Calculated density and volume per atom of crystals of three elements

The following 13 crystals of three elements are shown with density and volume per atom. The calculations used MACE-MPA-0 and were run in MACE. The mean atomic mass comes from the chemical formula, not from the calculations.

| crystal | structure | density (g/cm³) | volume per atom (Å³) | mean atomic mass (u) |
|---|---|---|---|---|
| NaMgP | P6_3mc | 1.7 | 24.89 | 26 |
| Li2ZnGe | F-43m | 4.3 | 14.56 | 38 |
| Cu2GeS3 | Imm2 | 4.4 | 18.67 | 49 |
| ScTi3C4 | Cmmm | 4.6 | 10.76 | 30 |
| Y3AlN | Pm-3m | 4.7 | 21.92 | 62 |
| AlCo2O4 | spinel | 4.9 | 10.14 | 30 |
| Sc2GaN3 | I4/mmm | 5.0 | 11.07 | 34 |
| KCu4O3 | P4/mmm | 5.1 | 13.94 | 43 |
| InAgS2 | I4/mcm | 5.6 | 21.42 | 72 |
| BaCd3Se4 | Pm-3m | 5.9 | 27.79 | 99 |
| ZnSnN2 | R-3m | 7.5 | 11.67 | 53 |
| HfZnO3 | R-3 | 8.2 | 11.89 | 58 |
| CuAg2Sn | P3m1 | 8.8 | 18.85 | 99 |

In general, the higher the mean atomic mass, the higher the density. One exception is Cu2GeS3 against AlCo2O4. Cu2GeS3 has the higher mean atomic mass (49 u against 30 u), but its density is lower: 4.4 g/cm³ against 4.9 g/cm³. The volume per atom of Cu2GeS3 is 18.67 Å³. That of AlCo2O4 is 10.14 Å³. This difference makes Cu2GeS3 less dense, even with its heavier atoms. Density is mean atomic mass over volume per atom. Y3AlN and KCu4O3 break the tendency too. Y3AlN has the higher mean atomic mass, 62 u against 43 u. Yet its density is lower: 4.7 g/cm³ against 5.1 g/cm³. Density is mean atomic mass over volume per atom. The atoms of Y3AlN are heavier than those of KCu4O3. But the volume per atom is 21.92 Å³, against 13.94 Å³. So Y3AlN is the less dense of the two. The density ranges from 1.7 g/cm³ for NaMgP to 8.8 g/cm³ for CuAg2Sn.